### The effective hole mass, effective electron mass and minimum direct gap of crystals that contain titanium

The table below lists the effective hole mass, effective electron mass and minimum direct gap of 8 crystals that contain titanium, calculated with WC in GPAW. The structures were taken from an earlier relaxation with PBE. The mean atomic mass requires no calculation, since it is determined by the formula alone.

| crystal | hole mass (mₑ) | mean atomic mass (u) | electron mass (mₑ) | minimum direct gap (eV) |
|---|---|---|---|---|
| LiZrTiBiO6 (Cm) | 1.8 | 45.10 | 2.3 | 3.18 |
| TiSiO4 (P-42_1m) | 1.9 | 23.32 | 2.1 | 1.56 |
| PbTiO3 (R3m) | 0.6 | 60.61 | 1.3 | 2.46 |
| CaTiO3 (R3m) | 1.3 | 27.19 | 1.1 | 3.08 |
| TiSiC2 (P3m1) | 0.7 | 24.99 | 0.9 | 1.31 |
| HfTiPb2O6 (P4mm) | 0.5 | 73.68 | 0.8 | 2.05 |
| TiSn3S8 (R-3m) | 0.9 | 55.04 | 0.7 | 0.49 |
| TiTl2CdTe4 (I-42m) | 0.6 | 134.93 | 0.4 | 1.00 |

In general, a larger minimum direct gap goes with a larger effective electron mass, although the trend is not strict. The trend does not hold for CaTiO3 and TiSiO4. Although the minimum direct gap of CaTiO3 is larger, at 3.08 eV compared with 1.56 eV, its effective electron mass is smaller: 1.1 mₑ against 2.1 mₑ. Of the crystals in the table, 5 contain oxygen. Their mean effective electron mass is 1.5 mₑ, against 0.7 mₑ for the others. Among these crystals, LiZrTiBiO6 has the largest effective electron mass, at 2.3 mₑ, and TiTl2CdTe4 the smallest, at 0.4 mₑ.